The density, maximum zone-centre phonon frequency without LO shift and minimum optical phonon frequency given here for 10 crystals that contain boron came from PBEsol calculations run in the unnamed plane-wave code.

| crystal | structure | density (g/cm³) | max. phonon at Γ, no LO shift (cm⁻¹) | min. optical phonon at Γ (cm⁻¹) |
|---|---|---|---|---|
| AlBO3 | R-3c | 3.587 | 1250 | 312.0 |
| EuB6 | Pm-3m | 5.124 | 1286 | 140.5 |
| Cr3B2 | P4/mbm | 6.783 | 778 | 223.7 |
| B2PN | Pmn2_1 | 3.235 | 996 | 201.8 |
| AlB3As2P2 | R3m | 3.939 | 727 | 65.3 |
| Li2YB2C | I4/mmm | 3.014 | 1404 | 152.5 |
| InAu2BS4 | I-4 | 6.952 | 589 | -31.7 |
| B4Sb3As | Amm2 | 5.998 | 664 | 93.9 |
| Sr2MgB2Se6 | C2/m | 4.411 | 755 | -60.4 |
| InBP2 | R-3m | 5.094 | 403 | -25.7 |

AlBO3 came out with the highest minimum optical phonon frequency (312.0 cm⁻¹), while Sr2MgB2Se6 had the lowest (-60.4 cm⁻¹). A higher maximum zone-centre phonon frequency without LO shift tended to go with a higher minimum optical phonon frequency in this table. EuB6 and Cr3B2 did not fit this. The maximum zone-centre phonon frequency without LO shift of EuB6 was higher (1286 cm⁻¹ against 778 cm⁻¹), but its minimum optical phonon frequency, 140.5 cm⁻¹, was lower than the 223.7 cm⁻¹ of Cr3B2. Li2YB2C compared with AlBO3 is an exception too. Although the maximum zone-centre phonon frequency without LO shift of Li2YB2C is higher (1404 cm⁻¹ against 1250 cm⁻¹), its minimum optical phonon frequency is lower: 152.5 cm⁻¹ against 312.0 cm⁻¹. Negative values in the phonon table marked imaginary frequencies. A structure with one of these was not stable as given.